## Films that contain aluminium: ionisation energy, surface energy and mean nearest-neighbour distance from calculation

The table below lists the ionisation energy, surface energy and mean nearest-neighbour distance of 11 films that contain aluminium, all calculated with r2SCAN in the unnamed code.

\begin{tabular}{lrrrrr}
\hline
crystal & crystal structure & film & ionisation energy (eV) & surface energy (J/m²) & mean nearest-neighbour distance (Å) \\
\hline
Al2O3(100) & C2/m & 11.6 Å & 7.23 & 0.80 & 1.78 \\
AlN(10-10) & wurtzite & 16.3 Å & 5.79 & 2.42 & 1.85 \\
Al3As2P(11-20) & P3m1 & 6.0 Å & 5.64 & 0.96 & 2.39 \\
AlAs(10-10) & wurtzite & 10.4 Å & 5.60 & 0.76 & 2.41 \\
AlGa2As3(100) & Imm2 & 10.0 Å & 5.32 & 0.77 & 2.44 \\
AlInSbAs(11-20) & P3m1 & 13.0 Å & 5.14 & 0.53 & 2.54 \\
AlIn2SbP2(100) & Imm2 & 10.5 Å & 5.13 & 0.61 & 2.50 \\
Al4PN3(11-20) & P3m1 & 6.5 Å & 5.02 & 1.06 & 1.88 \\
ScAlIn2N4(010) & Cm & 5.1 Å & 4.94 & 1.69 & 1.95 \\
Al2Ga3InSb6(010) & Cm & 6.6 Å & 4.93 & 0.61 & 2.67 \\
AlGaIn2Sb4(010) & Cm & 6.8 Å & 4.89 & 0.53 & 2.71 \\
\hline
\end{tabular}

As a rule, though not without exceptions, the surface energy is lower where the mean nearest-neighbour distance is larger. The rule does not hold for every pair. ScAlIn2N4(010) has a larger mean nearest-neighbour distance than Al2O3(100) (1.95 Å against 1.78 Å), yet a higher surface energy (1.69 J/m² against 0.80 J/m²). The mean nearest-neighbour distance of AlN(10-10) is 1.85 Å, almost that of Al4PN3(11-20), 1.88 Å. Their surface energies, 2.42 J/m² and 1.06 J/m², are clearly apart. Across the table, mean nearest-neighbour distances run from 1.78 Å for Al2O3(100) to 2.71 Å for AlGaIn2Sb4(010).